## Computed values for point defects in crystals that contain zinc: outward shift of the neighbours, maximum shift of a host atom and defect formation energy

This table covers 7 point defects in crystals that contain zinc. For each, the outward shift of the neighbours, maximum shift of a host atom and defect formation energy were computed with PET-OMat-S. UPET was used.

```
crystal    crystal structure                                      defect  mean outward shift of neighbours (Å)  max. shift of a host atom (Å)  defect formation energy (eV)
Zn3TeSeS                P3m1          Te-on-S antisite, cell of 24 atoms                                 0.192                            0.2                         0.608
ZnPdRuPb                P4mm         Pb-on-Ru antisite, cell of 32 atoms                                 0.161                            0.2                         1.092
ZnGaPS                   R3m           P-on-S antisite, cell of 28 atoms                                -0.075                            0.1                         1.467
Mg3Zn5S8                  Pm   S vacancy (site 6 of 8), cell of 31 atoms                                -0.160                            0.5                         3.772
ZnGa2Te4                 I-4  Ga vacancy (site 1 of 2), cell of 34 atoms                                -0.267                            0.3                         2.578
LaZn3Si2              P6/mmm                Si vacancy, cell of 35 atoms                                -0.059                            0.1                        -0.372
Cu2ZnSnS4                I-4  Cu vacancy (site 2 of 2), cell of 31 atoms                                -0.044                            0.1                         0.644
```

The outward shift of the neighbours and the defect formation energy tend to move in opposite directions. A larger outward shift of the neighbours is mostly found with a lower defect formation energy. Against this tendency, the defect formation energy of the Pb-on-Ru antisite in ZnPdRuPb (1.092 eV) is higher than that of the Si vacancy in LaZn3Si2 (-0.372 eV), although the Pb-on-Ru antisite in ZnPdRuPb has a larger outward shift of the neighbours (0.161 Å against -0.059 Å). The outward shift of the neighbours ranges from -0.267 Å for the Ga vacancy in ZnGa2Te4 to 0.192 Å for the Te-on-S antisite in Zn3TeSeS. Only neutral defects are treated here. Their energies assume that atoms are exchanged with the pure elements.